This table holds calculated mean nearest-neighbour distance, density and formation energy for 15 crystals that contain tin. I ran the calculations in VASP 6.6.1 at the r2SCAN level. The mean atomic mass in the table is not a calculated result. It follows from the formula.

| crystal | structure | mean nearest-neighbour distance (Å) | density (g/cm³) | formation energy (eV/atom) | mean atomic mass (u) |
|---|---|---|---|---|---|
| SiGeSnO6 | P2 | 1.686 | 3.4 | -2.05 | 35.0 |
| SnSiO4 | P2_1/c | 1.818 | 6.0 | -2.31 | 35.1 |
| Ca2TaSnO6 | P4/mmm | 2.174 | 6.1 | -2.64 | 47.6 |
| Ti3SnC2 | P6_3/mmc | 2.261 | 6.0 | -0.93 | 47.7 |
| Ca3SnSe4 | Pm-3m | 2.983 | 4.3 | -1.85 | 69.4 |
| ZrSnTeS3 | P2 | 2.472 | 3.6 | -0.80 | 72.3 |
| Hf2SnPb3O9 | Amm2 | 2.103 | 9.8 | -2.45 | 82.8 |
| Pd4Si3Sn2 | Amm2 | 2.451 | 7.0 | -0.20 | 83.0 |
| SiSnPbC | P3m1 | 2.326 | 7.0 | 0.55 | 91.5 |
| InNiSn2 | P-6m2 | 2.676 | 7.6 | -0.03 | 102.7 |
| ZrRu2Sn | Heusler | 2.788 | 10.3 | -0.66 | 103.0 |
| Y2MgAu2Sn | P3m1 | 2.848 | 8.4 | -0.76 | 119.1 |
| Cu3Sn2Bi3 | P4mm | 2.936 | 9.6 | 0.31 | 131.9 |
| WSn2 | P6_222 | 2.900 | 12.0 | 0.57 | 140.4 |
| Pt3SnTe8 | P2/m | 2.732 | 8.5 | -0.36 | 143.7 |

The formation energy ranges from -2.64 eV/atom for Ca2TaSnO6 to 0.57 eV/atom for WSn2. I find that a higher formation energy usually goes with a higher mean atomic mass here. One deviation concerns SiSnPbC and Pt3SnTe8: with 0.55 eV/atom against -0.36 eV/atom, SiSnPbC has the higher formation energy, yet its mean atomic mass, 91.5 u, is lower than the 143.7 u of Pt3SnTe8. I find another exception in Ti3SnC2 versus Hf2SnPb3O9. The formation energy is higher for Ti3SnC2, -0.93 eV/atom against -2.45 eV/atom, but the mean atomic mass of Ti3SnC2 (47.7 u) is lower than that of Hf2SnPb3O9 (82.8 u). I cannot tell from these calculations whether every crystal listed here can be made. Some are known only on paper.